## Values of entropy at 298 K, transverse speed of sound, density and Poisson's ratio in crystals that contain lithium

The following table gives calculated entropy at 298 K, transverse speed of sound, density and Poisson's ratio for 12 crystals that contain lithium. The calculations used PET-OMAD-S as implemented in UPET.

| crystal | structure | entropy at 298 K (J/(K·mol of atoms)) | transverse speed of sound (km/s) | density (g/cm³) | Poisson's ratio |
|---|---|---|---|---|---|
| Li2SiO3 | Cmc2_1 | 13.4 | 4.476 | 2.5 | 0.2284 |
| LiCo2Ge | Heusler | 22.8 | 3.565 | 7.8 | 0.2496 |
| LiMg | CsCl type | 27.6 | 3.425 | 1.3 | 0.2467 |
| Li3Ag | Cu3Au type | 29.4 | 1.819 | 3.3 | 0.3106 |
| LiAlSn | half-Heusler | 30.6 | 2.691 | 3.9 | 0.2354 |
| NaLi5 | P-62m | 30.7 | 2.334 | 0.7 | 0.3547 |
| Li2Te | antifluorite | 31.2 | 2.093 | 3.5 | 0.2647 |
| NaLiSe | P4/nmm | 31.6 | 2.600 | 3.1 | 0.2301 |
| LiMg2Ag3 | P-3m1 | 37.1 | 1.753 | 6.2 | 0.3573 |
| Na3LiTe2 | Pn-3m | 40.8 | 1.649 | 3.1 | 0.3232 |
| SrLi | CsCl type | 41.5 | 1.882 | 2.2 | 0.2404 |
| Li3AgBr4 | Pm-3m | 42.2 | 1.831 | 4.4 | 0.3177 |

Of all entries, the highest transverse speed of sound belongs to Li2SiO3 (4.476 km/s) and the lowest transverse speed of sound to Na3LiTe2 (1.649 km/s). In most pairs of crystals, the one whose transverse speed of sound is higher has the lower entropy at 298 K. One departure from the trend concerns NaLiSe and Li3Ag. The transverse speed of sound is 2.600 km/s for NaLiSe and 1.819 km/s for Li3Ag, while the entropy at 298 K is 31.6 J/(K·mol of atoms) and 29.4 J/(K·mol of atoms) respectively, so the entropy at 298 K of NaLiSe is higher. The tendency is also broken by SrLi and LiMg2Ag3, since the higher transverse speed of sound belongs to SrLi (1.882 km/s, against 1.753 km/s for LiMg2Ag3) while SrLi has the higher entropy at 298 K (41.5 J/(K·mol of atoms), against 37.1 J/(K·mol of atoms)). Although their transverse speed of sound is almost equal (1.819 km/s for Li3Ag, 1.831 km/s for Li3AgBr4), the two crystals differ markedly in entropy at 298 K, with 29.4 J/(K·mol of atoms) and 42.2 J/(K·mol of atoms).